Table of Young's modulus, elastic constant C11, elastic constant C13 and formation energy for crystals of four elements

For 18 crystals of four elements I computed Young's modulus, elastic constant C11, elastic constant C13 and formation energy at the PET-OMat-S level in UPET 0.3.1. The table gives the values.

```
crystal,Young's modulus (GPa),C11 (GPa),C13 (GPa),formation energy (eV/atom)
ZrTaNbN3 (P3m1),235.13,395.76,250,-1.229
Ta2Nb2WB5 (R-3m),390.74,449.11,169,-0.552
Ta3Co2NiSi3 (P3m1),169.47,265.27,139,-0.322
TiCoCuRu (P4mm),189.68,226.87,131,-0.137
Al3CoNiRu (P4mm),240.91,249.48,120,-0.641
Mn3ZnAl5Cu3 (P4mm),167.51,225.05,108,-0.235
ZrCo6Si2Ge4 (P-6m2),255.16,299.98,96,-0.429
NbWSi3Ge (P4mm),309.16,282.02,95,-0.312
Cr2Pt2SnSb (R3m),77.85,155.06,91,-0.150
Cd3CoNi3Ag (P4mm),69.56,119.98,89,0.203
Al2Ga3InN6 (R3),253.89,316.41,79,-0.718
Ga3InAsN3 (P3m1),135.55,169.39,67,-0.113
AlB2Sb2P (I-4m2),104.39,126.59,66,0.280
Mn6AlCuC2 (P4/mmm),190.76,285.30,59,-0.117
Fe2Cu2SbAs (P4mm),101.00,142.81,51,0.027
MgTiSb2S6 (R3),41.23,68.63,21,-0.749
Rb4CuPBr3 (P-6m2),14.00,15.25,5,-1.191
Rb4CuAsBr3 (P-6m2),9.52,13.23,4,-1.169
```

Of all the crystals, Ta2Nb2WB5 has the highest Young's modulus, at 390.74 GPa, and Rb4CuAsBr3 has the lowest, at 9.52 GPa. As a rule, the Young's modulus is higher where the elastic constant C11 is higher, though not in every case. This does not hold for ZrTaNbN3 and NbWSi3Ge. Although ZrTaNbN3 has the higher elastic constant C11 (395.76 GPa against 282.02 GPa), its Young's modulus of 235.13 GPa is lower than that of NbWSi3Ge, 309.16 GPa. Likewise, Cr2Pt2SnSb does not follow the tendency when compared with AlB2Sb2P. With 155.06 GPa it has the higher elastic constant C11 (against 126.59 GPa for AlB2Sb2P), while its Young's modulus is lower than that of AlB2Sb2P, at 77.85 GPa versus 104.39 GPa.